We calculated the distance to the site's neighbours, maximum gap near the Fermi level and change in volume per atom of 13 point defects in crystals that contain indium with LDA as implemented in the unnamed plane-wave code, and the values are collected in the table.

```
crystal,crystal structure,defect,mean distance to neighbours (Å),max. gap near the Fermi level (eV),change in volume (%)
InAs,zinc blende,"Se-doped, cell of 32 atoms",2.6446,0.355,0.7
In4SeS5,C2,"Ge-doped, cell of 40 atoms",2.5442,0.334,-0.4
AlGaInAs3,Cm,"Mg-doped, cell of 36 atoms",2.5354,0.539,0.8
In2O3,Pbcn,"F-doped, cell of 40 atoms",2.3159,0.896,1.4
Sc3InN4,Cmmm,"O-doped, cell of 32 atoms",2.2834,0.765,-0.3
Sc2InN3,P-3m1,"Ge-doped, +3% biaxial strain in the (0001) plane, cell of 24 atoms",2.2131,0.617,-0.6
ScInCdO4,R3m,"Zr-doped, cell of 28 atoms",2.1611,1.574,0.2
Sc3In2N5,R-3m,"Al-doped, cell of 30 atoms",2.1333,1.084,-2.3
InPS4,I-4,"Si-doped, cell of 30 atoms",2.1128,2.169,-0.2
ScAlGaInO6,R3,"Mg-doped, cell of 40 atoms",2.0939,3.377,-0.4
InGaZnO4,R3m,"Sn-doped, cell of 28 atoms",2.0200,0.918,3.7
AlGaIn2O6,P-6m2,"Zn-doped, cell of 40 atoms",1.9772,1.767,1.0
Ga2InN3,P3m1,"Ge-doped, cell of 36 atoms",1.8508,0.808,-1.9
```

In most cases, a larger maximum gap near the Fermi level was accompanied by a smaller distance to the site's neighbours. Compared with Ge-doped Ga2InN3, Zr-doped ScInCdO4 had a larger maximum gap near the Fermi level (1.574 eV against 0.808 eV) but a larger distance to the site's neighbours (2.1611 Å against 1.8508 Å), contrary to the trend.